Calculated effective hole mass, mean nearest-neighbour distance and minimum direct gap for crystals that contain germanium

For 10 crystals that contain germanium we calculated the effective hole mass, mean nearest-neighbour distance and minimum direct gap with vdW-DF-C09 in SIESTA 5.4.2, and the table collects the results.

```
crystal        structure  hole mass (mₑ)  mean nearest-neighbour distance (Å)  minimum direct gap (eV)
ScGe2SbTe5          P3m1             0.1                                 2.93                     0.35
ZnAg2GeTe2Se2         P1             0.2                                 2.55                     0.41
Sc2GeSb2Se7        P-3m1             0.7                                 2.76                     0.50
ScGe2SbSe5          P3m1             0.4                                 2.75                     0.70
ScGe2SbS5           P3m1             0.6                                 2.63                     0.78
SiGeSn2O8           C2/m             2.3                                 1.88                     0.89
Ge3Pb5O8            Imm2             3.4                                 2.17                     0.90
Zr2SiGeO8           C2/m             1.7                                 1.88                     1.10
Li2ZnGeTe2Se2         P1             0.3                                 2.51                     1.31
Si3GeO8             C2/m             1.2                                 1.79                     3.38
```

- If you scan the minimum direct gap column, the top value belongs to Si3GeO8 with 3.38 eV and the bottom value to ScGe2SbTe5 with 0.35 eV.
- As a rough pattern, crystals with a larger minimum direct gap tend to have a smaller mean nearest-neighbour distance, though not every pair follows it.
- One pair that breaks the pattern is Li2ZnGeTe2Se2 and SiGeSn2O8. The minimum direct gap of Li2ZnGeTe2Se2 is 1.31 eV and that of SiGeSn2O8 is 0.89 eV, yet the mean nearest-neighbour distance of Li2ZnGeTe2Se2, 2.51 Å, is larger than the 1.88 Å of SiGeSn2O8.
- For the 3 crystals that contain silicon, the minimum direct gap averages 1.79 eV, compared with 0.71 eV for the remaining ones.